## Computed surface energy and mean nearest-neighbour distance of selected films with (110) faces

For 12 films with (110) faces, the surface energy and mean nearest-neighbour distance given here were calculated with SevenNet-l3i5, using SevenNet.

| crystal | crystal structure | film | surface energy (J/m²) | mean nearest-neighbour distance (Å) |
|---|---|---|---|---|
| TiVGe4(110) | F222 | 8.5 Å | 1.3 | 2.56 |
| PbS(110) | rock salt | 12.5 Å | 0.2 | 2.78 |
| LiBeCuIr(110) | F-43m | 7.8 Å | 1.3 | 2.37 |
| YAl(110) | CsCl type | 10.1 Å | 0.8 | 3.09 |
| W2Mo5(110) | C2/m | 4.3 Å | 3.0 | 2.49 |
| TiCoBi(110) | half-Heusler | 10.5 Å | 1.3 | 2.53 |
| WMoN(110) | I4_1md | 7.5 Å | 2.6 | 2.02 |
| CdSe(110) | zinc blende | 11.0 Å | 0.3 | 2.64 |
| GaN(110) | zinc blende | 6.4 Å | 1.6 | 1.90 |
| FeNi(110) | P4/mmm | 3.5 Å | 1.6 | 2.42 |
| CsNaAu2(110) | P4/mmm | 8.3 Å | 0.2 | 3.18 |
| TiVC2(110) | P4/mmm | 12.6 Å | 1.6 | 2.06 |

For most pairs of crystals in the table, the one with the higher surface energy has the smaller mean nearest-neighbour distance. An exception is W2Mo5(110) compared with GaN(110): its surface energy is higher, 3.0 J/m² against 1.6 J/m², yet its mean nearest-neighbour distance, 2.49 Å, is larger than the 1.90 Å of GaN(110). Of all entries, the mean nearest-neighbour distance is largest for CsNaAu2(110) and smallest for GaN(110), the values being 3.18 Å and 1.90 Å respectively.